### Elastic constant C33 and bulk modulus for a set of crystals that contain silver

For 14 crystals that contain silver, the elastic constant C33 and bulk modulus were calculated with PET-OMAD-S using UPET. The results are given below.

```
crystal              C33 (GPa)  bulk modulus (GPa)
Rb2AgBiBr6 (P4/mmm)         30                  22
KAgO (I4/mmm)               55                  31
Li4AgCl5 (R-3m)             69                  36
LiIn2AgSe4 (I-4)            53                  40
BaAgAs (P6_3/mmc)           59                  49
GaAgTeSe (P3m1)            104                  66
SrAg2Ge2 (I4/mmm)          108                  67
ZnCuAgGeS4 (I-4)           101                  75
CuAgSn (I4/mmm)            154                  88
Al4Ag3 (I4/mmm)            136                  95
AlAg (P4/mmm)              137                  98
YTaGa3Ag3 (P-4m2)          141                  99
YAgO2 (P6_3/mmc)           264                 114
InAgO2 (P6_3/mmc)          305                 120
```

In most cases, a higher bulk modulus goes with a higher elastic constant C33. The tendency does not hold for AlAg and CuAgSn. Although AlAg has the higher bulk modulus, 98 GPa compared with 88 GPa, its elastic constant C33 of 137 GPa is lower than the 154 GPa of CuAgSn. At 120 GPa, the bulk modulus of InAgO2 is the highest in the set. That of Rb2AgBiBr6, 22 GPa, is the lowest.